All elastic constant C12, electronic permittivity and band gap values for the 14 crystals of space group I-42m below were calculated in VASP at the PBEsol level.

```
crystal     C12 (GPa)  electronic relative permittivity  band gap (eV)
Sc2CuAgS4        77.2                              7.77           1.38
Rb2KTaO8         20.2                              2.77           3.15
Zn2AlAgS4        65.1                              6.15           1.82
BaSrHf2O6        91.6                              4.59           3.87
BeAl2SiN4       154.0                              4.62           3.27
Be2AlCuS4        68.5                              6.12           2.21
HfZnGa2N4       143.3                              6.46           2.19
Cs3NbO8          22.8                              3.04           2.88
TiAg4S4          54.2                              8.19           1.22
KLi2AsO4         48.5                              2.87           4.06
Mg2ZnHgS4        57.0                              5.68           1.69
Mg2AlAgTe4       36.6                              7.02           1.66
Mg2AlCuTe4       38.4                              7.54           1.43
Al4AsP3          63.3                              8.62           1.27
```

The elastic constant C12 ranges from 20.2 GPa for Rb2KTaO8 up to 154.0 GPa for BeAl2SiN4. Within this set, knowing the elastic constant C12 of a crystal says little about its electronic permittivity.

With PBEsol, calculated band gaps tend to fall below the measured values.